In the following table, 8 crystals of space group P2/c are compared by their band gaps. These values come from calculations with PBEsol in Quantum ESPRESSO. A separate method, PBE, was used to relax the crystal structures before these calculations were made. The mean atomic mass in the table is not a result of the calculations. It follows directly from the formula of each crystal.

| crystal | mean atomic mass (u) | band gap (eV) |
|---|---|---|
| ZnSeO4 | 34.72 | 0.4 |
| ScNbO4 | 33.64 | 3.5 |
| CaMgZnN2 | 31.56 | 1.2 |
| MgZnPbN2 | 64.98 | 0.0 |
| ScTaO4 | 48.32 | 4.0 |
| SrMgZnN2 | 41.06 | 1.0 |
| PtWO4 | 73.82 | 0.0 |
| NiWO4 | 51.09 | 0.3 |

In most cases, a crystal with a larger band gap has a lower mean atomic mass. ScTaO4 and ZnSeO4 go against this tendency. ScTaO4 has the larger band gap of the two (4.0 eV against 0.4 eV), but its mean atomic mass (48.32 u) is higher than that of ZnSeO4 (34.72 u).